**Calculated formation energy, Poisson's ratio and shear modulus of crystals of space group Imm2**

Calculations with PET-MAD-S 1.6 in UPET gave the formation energy, Poisson's ratio and shear modulus listed here for 11 crystals of space group Imm2. Unlike the other columns, the mean atomic mass was fixed by the formula alone.

| crystal | mean atomic mass (u) | formation energy (eV/atom) | Poisson's ratio | shear modulus (GPa) |
|---|---|---|---|---|
| GaInBSb3 | 93.4 | 0.121 | 0.275 | 31 |
| In3SbAsP | 95.4 | -0.300 | 0.298 | 25 |
| AlGa2Sb2As | 80.8 | -0.313 | 0.249 | 33 |
| Cu2GeSe2S | 65.0 | -0.320 | 0.326 | 27 |
| In5SbAs2P2 | 90.8 | -0.327 | 0.303 | 26 |
| In3AsP2 | 80.2 | -0.376 | 0.304 | 28 |
| GaIn4As3P2 | 81.6 | -0.379 | 0.288 | 30 |
| Al3As2P | 43.6 | -0.653 | 0.252 | 42 |
| TaNbCN | 75.0 | -0.916 | 0.247 | 157 |
| YSc2In2N5 | 47.8 | -1.236 | 0.242 | 115 |
| Zr2NbCN2 | 52.6 | -1.483 | 0.241 | 141 |

Of all entries, the Poisson's ratio was highest for Cu2GeSe2S (0.326) and lowest for Zr2NbCN2 (0.241). Crystals with a higher Poisson's ratio mostly had a lower shear modulus.

One exception was Cu2GeSe2S: its Poisson's ratio was higher than that of In3SbAsP (0.326 against 0.298), yet its shear modulus was higher (27 GPa against 25 GPa). With almost equal Poisson's ratio (0.249 for AlGa2Sb2As, 0.247 for TaNbCN), the two differed clearly in shear modulus, at 33 GPa and 157 GPa. For the crystals that contain nitrogen, 3 in all, the mean Poisson's ratio came to 0.243. The others averaged 0.287. Whether all of these crystals can be made was not settled by the calculations, and some are known only on paper.